# Crystals that contain gallium with their calculated minimum direct gap, density and formation energy

The minimum direct gap, density and formation energy of 10 crystals that contain gallium are collected here. Each value is the result of a calculation with LDA in GPAW 26.7.0.

```
crystal     structure  minimum direct gap (eV)  density (g/cm³)  formation energy (eV/atom)
Ga3Ru        P4_2/mnm                      0.7             7.62                     −0.3934
Ga3Sb2P          Imm2                      0.2             5.38                     −0.1913
GaSe           P6_3mc                      0.8             5.25                     −0.5503
GaInSeS        P6_3mc                      0.8             5.06                     −0.5749
Ga3As2P        P6_3mc                      0.7             5.01                     −0.3218
Ga2SeS          P-3m1                      1.2             4.69                     −0.6279
YAl2GaN4         P3m1                      2.5             4.58                     −1.3179
Al2Ga2As3P         Pm                      1.3             4.28                     −0.4073
LiGaO2         Pna2_1                      3.2             4.19                     −2.2262
AlGaCu2S4       I-42m                      0.9             4.11                     −0.8089
```

The minimum direct gap mostly runs against the formation energy. A higher formation energy usually comes with a smaller minimum direct gap. Not every crystal fits. Al2Ga2As3P has the higher formation energy (−0.4073 eV/atom, against −0.5749 eV/atom for GaInSeS) but the larger minimum direct gap (1.3 eV, against 0.8 eV). The formation energy ranges from −2.2262 eV/atom for LiGaO2 to −0.1913 eV/atom for Ga3Sb2P. Calculated volumes from LDA are usually somewhat smaller than measured, so the densities are somewhat too high.